# Density, formation energy and volume per atom of crystals that contain lead

Here we list density, formation energy and volume per atom for 9 crystals that contain lead. The calculations used PBEsol and were run in Quantum ESPRESSO. Unlike the other values, the mean atomic mass does not come from the calculations. It is fixed by the formula.

```json
[
  {"crystal": "SnPb4Te5", "structure": "I4/mmm", "density (g/cm³)": 8.0, "formation energy (eV/atom)": -0.355, "volume per atom (Å³)": 32.87, "mean atomic mass (u)": 158.6},
  {"crystal": "GeSnPb2", "structure": "Pmm2", "density (g/cm³)": 7.2, "formation energy (eV/atom)": 0.238, "volume per atom (Å³)": 34.86, "mean atomic mass (u)": 151.4},
  {"crystal": "CdPbTe2", "structure": "P-4m2", "density (g/cm³)": 5.9, "formation energy (eV/atom)": -0.193, "volume per atom (Å³)": 40.15, "mean atomic mass (u)": 143.7},
  {"crystal": "CsPbBr3", "structure": "Amm2", "density (g/cm³)": 4.9, "formation energy (eV/atom)": -1.426, "volume per atom (Å³)": 39.23, "mean atomic mass (u)": 116.0},
  {"crystal": "Ga2Pb", "structure": "CdI2 type", "density (g/cm³)": 8.4, "formation energy (eV/atom)": 0.099, "volume per atom (Å³)": 22.81, "mean atomic mass (u)": 115.5},
  {"crystal": "Zn2Pb", "structure": "P6_3/mmc", "density (g/cm³)": 9.7, "formation energy (eV/atom)": 0.100, "volume per atom (Å³)": 19.36, "mean atomic mass (u)": 112.7},
  {"crystal": "Hf2TiSnPb4O12", "structure": "I4mm", "density (g/cm³)": 9.5, "formation energy (eV/atom)": -2.258, "volume per atom (Å³)": 13.57, "mean atomic mass (u)": 77.2},
  {"crystal": "TiSnPb2O6", "structure": "I4mm", "density (g/cm³)": 8.7, "formation energy (eV/atom)": -1.926, "volume per atom (Å³)": 12.92, "mean atomic mass (u)": 67.7},
  {"crystal": "Sr2TiPbO6", "structure": "P4mm", "density (g/cm³)": 6.2, "formation energy (eV/atom)": -2.467, "volume per atom (Å³)": 14.09, "mean atomic mass (u)": 52.6}
]
```

The largest volume per atom belongs to CdPbTe2 (40.15 Å³). The smallest volume per atom belongs to TiSnPb2O6 (12.92 Å³). Crystals with a larger volume per atom mostly have a higher mean atomic mass as well. There are exceptions. Compare CdPbTe2 and SnPb4Te5. CdPbTe2 has the larger volume per atom, 40.15 Å³ against 32.87 Å³. But its mean atomic mass is lower, 143.7 u against 158.6 u. For the 3 crystals that contain titanium, the volume per atom averages 13.53 Å³. For the remaining crystals it averages 31.55 Å³.

Whether a crystal can be made is not shown by these calculations. Some entries are known only in theory.